The table lists the work function and surface energy of 12 films with (100) faces that contain germanium, which we calculate with PBEsol in SIESTA 5.4.2.

```
crystal	crystal structure	film	work function (eV)	surface energy (J/m²)
TiNiGe(100)	Pnma	6.2 Å	2.6	2.622
Ni4SiGe(100)	Pmn2_1	7.5 Å	4.9	2.129
WSiGe(100)	I4mm	9.8 Å	4.7	2.630
BaIn2SiGe(100)	I4mm	9.2 Å	3.4	0.587
PtGeSe(100)	Pca2_1	12.0 Å	4.8	1.306
RhGe(100)	Pnma	11.3 Å	4.5	2.329
NiPdGe2(100)	Pmn2_1	8.8 Å	4.5	1.627
NiPdSiGe(100)	Pmn2_1	10.3 Å	4.5	1.747
Ti2SiGe(100)	C2/m	6.5 Å	3.4	1.283
Si3Ge2C(100)	Imm2	5.4 Å	4.9	1.292
SrFePdGe2(100)	I-4m2	8.5 Å	3.6	1.320
Ni2SiGe(100)	P2_1	4.6 Å	4.6	1.038
```

Across the table, the work function gives no clear guide to the surface energy.